The table lists the ionisation energy and minimum direct gap of 19 films that contain silicon, as calculated with PBEsol in SIESTA. The geometries used here had been relaxed with PBE.

```
crystal,crystal structure,film,ionisation energy (eV),minimum direct gap (eV)
ZrSiC2(11-20),R3m,8.3 Å,3.4,0.8
Si3Ge(100),C2,"10.1 Å, H-capped",4.2,0.3
SiGe(010),Imm2,"11.9 Å, H-capped",4.4,1.1
SiGe3(11-20),R3m,"8.0 Å, H-capped",4.4,1.3
SiGeSn(010),Cm,"8.4 Å, H-capped",4.6,1.3
Si2GeSnC2(010),Cm,7.0 Å,4.7,0.4
Si6GeC(11-20),P3m1,7.4 Å,4.9,0.6
Si5C(11-20),P3m1,3.6 Å,4.9,0.7
ZnSiSb2(11-20),R3m,4.3 Å,5.0,0.7
SiC(10-10),P6_3mc,"10.7 Å, H-capped",5.0,2.5
Si2GeSn(11-20),R3m,"4.1 Å, H-capped",5.0,2.0
ZnSiN2(11-20),P3m1,7.7 Å,5.2,1.1
MgSiP2(010),Pna2_1,4.0 Å,5.8,1.7
Ge2SiN4(010),P2_1/m,7.6 Å,5.8,0.8
MgSiO3(11-20),R3c,7.3 Å,6.6,3.5
Al2Ga2SiO8(001),C2/m,22.5 Å,6.7,1.6
HfSiO4(010),Cmmm,13.1 Å,7.2,1.5
SiGeO4(010),P2_1/c,8.7 Å,8.3,2.6
SiO2(110),C222_1,4.4 Å,8.4,5.4
```

Crystals with a larger minimum direct gap tend to have a higher ionisation energy as well. This tendency is not followed by SiGe3(11-20) and ZnSiSb2(11-20). Although SiGe3(11-20) has the larger minimum direct gap (1.3 eV against 0.7 eV), its ionisation energy is lower (4.4 eV against 5.0 eV).

For ZrSiC2(11-20) relative to Si2GeSnC2(010), too, the tendency is not observed. With 0.8 eV against 0.4 eV, the minimum direct gap of ZrSiC2(11-20) is larger, whereas its ionisation energy of 3.4 eV is lower than the value of 4.7 eV found for Si2GeSnC2(010). The 5 crystals that contain oxygen have a mean minimum direct gap of 2.9 eV, the others one of 1.1 eV.